The values of bulk modulus, Young's modulus and density shown here for 9 crystals of space group Pmmm were obtained from calculations with PET-OMAD-S, run in UPET 0.3.1.

```
crystal,bulk modulus (GPa),Young's modulus (GPa),density (g/cm³)
PdIr,263,320.8,17.4
Hf3Ti5N8,260,387.7,9.0
NbWMo6,250,244.3,11.3
Hf3TiC4,234,395.4,11.2
V2SiGe,170,190.6,6.3
ZrMoSi2,161,182.1,6.4
Ti3TaSi2Ge2,139,122.4,7.2
Ti3NbGe4,125,106.0,6.9
CsSnI2Cl,17,16.6,4.4
```

As a rule, though not without exceptions, the density is higher for crystals whose bulk modulus is higher. The comparison of V2SiGe with Ti3TaSi2Ge2 runs against the tendency: the bulk modulus of V2SiGe is higher (170 GPa against 139 GPa), whereas its density is lower (6.3 g/cm³ against 7.2 g/cm³). For PdIr and Hf3Ti5N8, the bulk modulus is nearly equal (263 GPa against 260 GPa), whereas the density differs markedly (17.4 g/cm³ against 9.0 g/cm³).